**Computed volume per atom, density and effective electron mass across crystals of four elements**

Runs with rVV10 in the unnamed plane-wave code give the volume per atom, density and effective electron mass of 19 crystals of four elements shown below. The calculations do not produce the mean atomic mass. The formula determines it.

```
crystal      structure  volume per atom (Å³)  density (g/cm³)  mean atomic mass (u)  electron mass (mₑ)
Ba3HfTi2O9        Cmm2                13.919            6.603                  55.3                0.71
H4C4NO            C2/c                 9.037            1.508                   8.2                2.16
RbKAl2Cl8         Cmmm                26.334            2.428                  38.5                0.46
Al4Si4Te3S          Pm                26.511            3.315                  52.9                0.50
Zn3SnTeSe3          Pm                27.609            5.107                  84.9                0.27
Ge2Sn2Te3S3       P2_1                30.241            4.731                  86.2                0.43
AgBP2S6             C2                21.122            2.932                  37.3                0.93
ScPbPI2          P-6m2                39.032            4.569                 107.4                0.87
ScPbAsI2         P-6m2                41.032            4.702                 116.2                0.97
H4CSN2        P2_12_12                10.658            1.482                   9.5                1.21
MgZn2Sn3O6        P3m1                16.029            5.242                  50.6                0.65
CdPbPF          P4/nmm                20.856            7.356                  92.4                0.25
H4SeCN2       P2_12_12                11.769            2.170                  15.4                1.23
H4SeCN2         Pmc2_1                11.774            2.169                  15.4                2.07
HfTa2GeO8         Pmm2                11.914            8.607                  61.8                0.82
PH13C16O2          P-1                 9.427            1.477                   8.4                2.04
Sc2Ge2Se2S3       P3m1                22.534            4.006                  54.4                0.31
WMoSe2S2         P-6m2                19.908            6.977                  83.6                0.46
H4CN2O            Pnma                 8.109            1.537                   7.5                0.89
```

As a rule, where the density is higher, the effective electron mass is smaller. Compare HfTa2GeO8 with Sc2Ge2Se2S3: the density of HfTa2GeO8 is higher at 8.607 g/cm³ (against 4.006 g/cm³), but its effective electron mass of 0.82 mₑ is larger than the 0.31 mₑ of Sc2Ge2Se2S3. Splitting the table gives a mean effective electron mass of 1.60 mₑ for the 6 crystals that contain carbon and 0.59 mₑ for the rest. Of all entries, CdPbPF shows the smallest effective electron mass, 0.25 mₑ, and H4C4NO the largest effective electron mass, 2.16 mₑ. The density hardly separates H4C4NO (1.508 g/cm³) from H4CN2O (1.537 g/cm³), yet the effective electron mass does: 2.16 mₑ for the first, 0.89 mₑ for the second.